# Gap between filled and empty levels, substitution energy, maximum atomic spin moment and distance to the site's neighbours of point defects in crystals that contain zinc

Here we have 18 point defects in crystals that contain zinc. For each one, the gap between filled and empty levels, substitution energy, maximum atomic spin moment and distance to the site's neighbours were calculated with r2SCAN+rVV10 in the unnamed plane-wave code.

```
crystal     crystal structure                      defect  gap between filled and empty levels (eV)  substitution energy (eV)  max. spin moment of an atom (μB)  mean distance to neighbours (Å)
Zn2AlCuTe4              I-42m  Pb-doped, cell of 40 atoms                                     0.118                     1.599                             0.104                             2.97
ZnCN2                   I-42d  Ge-doped, cell of 32 atoms                                     0.543                     4.121                             0.112                             1.85
Zn2GaNO2               Cmc2_1  Pb-doped, cell of 36 atoms                                     0.000                     3.936                             0.190                             2.21
ZnSiN2                 Pna2_1  Sb-doped, cell of 32 atoms                                     0.256                     6.563                             0.198                             2.05
ZnO               zinc blende  Ag-doped, cell of 32 atoms                                     0.000                     4.223                             0.238                             2.21
ZnSe                 wurtzite  Sn-doped, cell of 36 atoms                                     0.243                     4.090                             0.357                             2.61
ZnAl2O4                spinel  Se-doped, cell of 56 atoms                                     0.000                    10.831                             0.375                             2.16
ZnGa2S4                 P-42m  As-doped, cell of 28 atoms                                     0.865                     2.172                             0.400                             2.40
ZnTe              zinc blende  Re-doped, cell of 32 atoms                                     0.000                     4.830                             0.595                             2.59
Mg3Zn2CdO6               P31m  Cu-doped, cell of 36 atoms                                     0.000                     2.755                             0.634                             1.96
TiZnO3                    R3c  Cu-doped, cell of 40 atoms                                     0.878                     2.179                             0.681                             2.09
ZnS                    P6_3mc  Ru-doped, cell of 32 atoms                                     0.000                     3.429                             1.303                             2.34
ZnAg2GeTe4                I-4   V-doped, cell of 32 atoms                                     0.000                    -0.182                             1.696                             2.58
ZnSnP2                  I-42d  Cr-doped, cell of 32 atoms                                     0.447                     0.808                             2.327                             2.32
ZnCu2SiTe4              I-42m  Fe-doped, cell of 32 atoms                                     0.000                     0.438                             3.491                             2.57
ZnAg2I4                Pmn2_1  Fe-doped, cell of 28 atoms                                     0.904                     1.185                             3.492                             2.63
InGaZnO4                  R3m  Fe-doped, cell of 49 atoms                                     1.309                     1.307                             3.946                             1.95
Cu2ZnSnS4                 I-4  Mn-doped, cell of 32 atoms                                     0.434                    -0.264                             4.248                             2.39
```

Put the substitution energy next to the maximum atomic spin moment. Where the substitution energy is higher, the maximum atomic spin moment is mostly smaller. Not every pair follows this. For Re-doped ZnTe, the substitution energy is 4.830 eV, above the 1.599 eV of Pb-doped Zn2AlCuTe4. But the maximum atomic spin moment of Re-doped ZnTe is 0.595 μB, which is larger than the 0.104 μB of Pb-doped Zn2AlCuTe4. The same thing happens with Se-doped ZnAl2O4 and Ge-doped ZnCN2. Se-doped ZnAl2O4 has a substitution energy of 10.831 eV, and Ge-doped ZnCN2 has 4.121 eV. That gives Se-doped ZnAl2O4 the higher substitution energy. But in maximum atomic spin moment it is 0.375 μB against 0.112 μB, so Se-doped ZnAl2O4's maximum atomic spin moment is larger. Look at the 3 crystals that contain copper. On average their maximum atomic spin moment is 2.614 μB. For the rest it is 1.103 μB. Each defect is neutral. The energy is for atoms swapped with the pure elements.